This table lists the change in volume per atom and distance to the site's neighbours of 15 point defects in crystals that contain calcium. All values were calculated with r2SCAN in VASP 6.6.1.

```json
[
  {"crystal": "Ca4As2O", "crystal structure": "I4/mmm", "defect": "25% Sn", "change in volume (%)": 4.690, "mean distance to neighbours (Å)": 3.26},
  {"crystal": "CaCuP", "crystal structure": "P6_3/mmc", "defect": "25% Cd", "change in volume (%)": 7.183, "mean distance to neighbours (Å)": 2.50},
  {"crystal": "CaV2O5", "crystal structure": "Pmmn", "defect": "25% Nb", "change in volume (%)": 2.332, "mean distance to neighbours (Å)": 1.79},
  {"crystal": "CaY2Se4", "crystal structure": "spinel", "defect": "Hf-doped, cell of 28 atoms", "change in volume (%)": -1.904, "mean distance to neighbours (Å)": 2.71},
  {"crystal": "CaB6", "crystal structure": "Pm-3m", "defect": "8.33% C", "change in volume (%)": -3.500, "mean distance to neighbours (Å)": 1.67},
  {"crystal": "CaPbBi2", "crystal structure": "P4/mmm", "defect": "12.5% Ag", "change in volume (%)": -1.482, "mean distance to neighbours (Å)": 3.40},
  {"crystal": "Ca2Br3Cl", "crystal structure": "Pm", "defect": "Cu-doped, cell of 24 atoms", "change in volume (%)": -3.645, "mean distance to neighbours (Å)": 2.62},
  {"crystal": "CaAl2", "crystal structure": "cubic Laves", "defect": "6.25% Zr", "change in volume (%)": -1.262, "mean distance to neighbours (Å)": 3.27},
  {"crystal": "CaN2", "crystal structure": "I4/mmm", "defect": "6.25% C", "change in volume (%)": 1.353, "mean distance to neighbours (Å)": 1.21},
  {"crystal": "Ca2PI", "crystal structure": "R-3m", "defect": "25% Se", "change in volume (%)": -4.323, "mean distance to neighbours (Å)": 3.12},
  {"crystal": "CaIn2Si2", "crystal structure": "P4mm", "defect": "12.5% Mg", "change in volume (%)": -1.135, "mean distance to neighbours (Å)": 3.00},
  {"crystal": "Ca3PbO", "crystal structure": "Pm-3m", "defect": "Mn-doped, cell of 40 atoms", "change in volume (%)": 0.364, "mean distance to neighbours (Å)": 3.44},
  {"crystal": "CaCd2P2", "crystal structure": "P-3m1", "defect": "Si-doped, cell of 30 atoms", "change in volume (%)": 0.415, "mean distance to neighbours (Å)": 2.80},
  {"crystal": "CaWO4", "crystal structure": "I4_1/a", "defect": "Se-doped, cell of 24 atoms", "change in volume (%)": 8.027, "mean distance to neighbours (Å)": 2.33},
  {"crystal": "CaMg3H8", "crystal structure": "Immm", "defect": "Ga-doped, cell of 24 atoms", "change in volume (%)": -0.486, "mean distance to neighbours (Å)": 1.88}
]
```

In this set, Se-doped CaWO4 has the largest change in volume per atom: 8.027 %. Ca2PI with 25% Se lies at the other end, with -4.323 %. In this table, knowing the change in volume per atom of a crystal tells you little about its distance to the site's neighbours. The two are not clearly linked. Split the table in two. The 4 crystals that contain oxygen have a mean change in volume per atom of 3.853 %. The others have a mean of -0.799 %.